# Table of minimum direct gap and lattice parameter a for crystals of space group Pm-3m that contain oxygen

For each of 7 crystals of space group Pm-3m that contain oxygen, the table gives the minimum direct gap and lattice parameter a as calculated with PBE in GPAW 26.7.0.

| crystal | minimum direct gap (eV) | a (Å) |
|---|---|---|
| Ba4Se3O | 1.359 | 6.493 |
| Na3IO | 2.009 | 4.738 |
| Na3BrO | 1.887 | 4.610 |
| Na3ClO | 2.059 | 4.539 |
| Mg3CdO4 | 2.936 | 4.436 |
| MgZn3O4 | 2.253 | 4.310 |
| Mg3ZnO4 | 3.216 | 4.274 |

The largest lattice parameter a in the table belongs to Ba4Se3O, at 6.493 Å, and the smallest to Mg3ZnO4, at 4.274 Å. On the whole, a larger minimum direct gap goes with a smaller lattice parameter a. Compare Na3IO with Na3BrO: the minimum direct gap is 2.009 eV for Na3IO and 1.887 eV for Na3BrO, so larger for Na3IO, whereas the lattice parameter a of Na3IO, 4.738 Å, is larger than that of Na3BrO, 4.610 Å.